### The transverse speed of sound, volume per atom and elastic constant C44 of crystals of space group R-3

Calculations with MACE-MPA-0, run in MACE, supply the transverse speed of sound, volume per atom and elastic constant C44 of the 11 crystals of space group R-3 in the table.

```
crystal	transverse speed of sound (km/s)	volume per atom (Å³)	C44 (GPa)
CaMgSi2O6	4.853	11.53	35
YAlO3	3.842	11.55	74
La4Hf3O12	2.987	13.78	75
ZrCdO3	2.534	13.88	27
Sc2TeO6	3.155	15.14	35
RbSn2As3O12	2.848	15.46	45
Ni5CuSe6	1.652	15.88	16
ZnGeCl6	1.810	23.46	10
PdPt3Te8	1.627	25.16	27
ZnSnCl6	1.973	25.20	14
ZnPbCl6	1.748	26.20	14
```

ZnGeCl6 has the lowest elastic constant C44 of the set and La4Hf3O12 the highest, with 10 GPa and 75 GPa. The volume per atom and the elastic constant C44 mostly move in opposite directions in this table. One exception involves La4Hf3O12 and CaMgSi2O6. Although La4Hf3O12 has the larger volume per atom, with 13.78 Å³ against 11.53 Å³, its elastic constant C44 of 75 GPa is higher than that of CaMgSi2O6, 35 GPa. The 6 crystals that contain oxygen have a mean elastic constant C44 of 48 GPa, the others one of 16 GPa. With almost equal volume per atom (13.78 Å³ for La4Hf3O12, 13.88 Å³ for ZrCdO3), the two crystals still reach quite different values of elastic constant C44, 75 GPa and 27 GPa.